## Calculated maximum zone-centre phonon frequency without LO shift, minimum optical phonon frequency and volume per atom of crystals that contain arsenic

Consider the 14 crystals that contain arsenic in the table below, whose maximum zone-centre phonon frequency without LO shift, minimum optical phonon frequency and volume per atom have been obtained from PBEsol calculations run in VASP. The mean atomic mass is fixed by the formula, so it is not among the calculated results.

| crystal | structure | max. phonon at Γ, no LO shift (cm⁻¹) | min. optical phonon at Γ (cm⁻¹) | volume per atom (Å³) | mean atomic mass (u) |
|---|---|---|---|---|---|
| CaHgAsI | Pmm2 | 234.7 | 23.6 | 38.5 | 111 |
| KSr2AsI2 | P-6m2 | 176.1 | 44.4 | 37.0 | 91 |
| NaAs3 | R-3m | 342.1 | −84.5 | 33.1 | 62 |
| Sn3As4 | P-43m | 220.5 | 56.5 | 27.1 | 94 |
| Ga2BiAs | P-4m2 | 222.9 | 42.8 | 27.0 | 106 |
| Ga5Sb2As2P | R3m | 342.3 | 35.7 | 24.5 | 77 |
| Ga5SbAs2P2 | Imm2 | 345.0 | 48.2 | 22.7 | 68 |
| Al4As3P | Amm2 | 399.9 | 70.8 | 22.3 | 45 |
| Al3AsP2 | P-4m2 | 461.0 | 71.1 | 21.3 | 36 |
| GaSb5As2N4 | P31m | 559.4 | 37.3 | 19.9 | 74 |
| AlB3As4 | P-43m | 633.3 | 139.1 | 15.9 | 45 |
| Li3As | P6_3/mmc | 463.7 | 83.6 | 15.7 | 24 |
| GaAsO3 | R3m | 746.1 | 183.0 | 12.4 | 39 |
| Al3Ga3AsN5 | P3m1 | 733.5 | 47.8 | 12.4 | 36 |

For the 4 crystals that contain aluminium, the volume per atom averages 18.0 Å³, whereas the remaining crystals have a mean of 25.8 Å³. As a rule, though not without exceptions, a higher maximum zone-centre phonon frequency without LO shift goes together with a smaller volume per atom in this table. A case that runs against it is CaHgAsI, whose maximum zone-centre phonon frequency without LO shift of 234.7 cm⁻¹ exceeds the 220.5 cm⁻¹ of Sn3As4, while its volume per atom of 38.5 Å³ is larger than the value for Sn3As4, 27.1 Å³.

Some of the phonon frequencies listed in the table are negative. These are imaginary frequencies written with a minus sign, and their presence means that the structure, as given, is not stable. These results say nothing about whether each crystal can be made in practice, and a few of them exist so far only on paper.